This table gives mean nearest-neighbour distance and work function for 8 films with (110) faces. Calculations done in VASP 6.6.1 at the PBE level.

<table>
<tr><th>crystal</th><th>crystal structure</th><th>film</th><th>mean nearest-neighbour distance (Å)</th><th>work function (eV)</th></tr>
<tr><td>SrCa(110)</td><td>P4/mmm</td><td>11.5 Å</td><td>3.9803</td><td>2.5</td></tr>
<tr><td>CdAuSb(110)</td><td>half-Heusler</td><td>9.4 Å</td><td>2.8340</td><td>4.3</td></tr>
<tr><td>Li3In(110)</td><td>Fm-3m</td><td>7.0 Å</td><td>2.7591</td><td>3.4</td></tr>
<tr><td>TiTaRu2(110)</td><td>Heusler</td><td>8.8 Å</td><td>2.6255</td><td>4.5</td></tr>
<tr><td>Fe(110)</td><td>bcc</td><td>6.0 Å</td><td>2.4497</td><td>4.8</td></tr>
<tr><td>CoSi2(110)</td><td>fluorite</td><td>9.5 Å</td><td>2.3065</td><td>4.9</td></tr>
<tr><td>Zn2TeO(110)</td><td>–</td><td>9 Å, O at the surface</td><td>2.1841</td><td>5.3</td></tr>
<tr><td>Ga3P2N(110)</td><td>–</td><td>12 Å, N at the surface</td><td>2.1770</td><td>4.9</td></tr>
</table>

For mean nearest-neighbour distance, SrCa(110) is at the top with 3.9803 Å and Ga3P2N(110) at the bottom with 2.1770 Å. Where the mean nearest-neighbour distance is larger, the work function is mostly smaller. Not all pairs follow. For CdAuSb(110), mean nearest-neighbour distance is 2.8340 Å and work function is 4.3 eV. For Li3In(110), mean nearest-neighbour distance is 2.7591 Å and work function is 3.4 eV. So the larger mean nearest-neighbour distance comes with the larger work function here.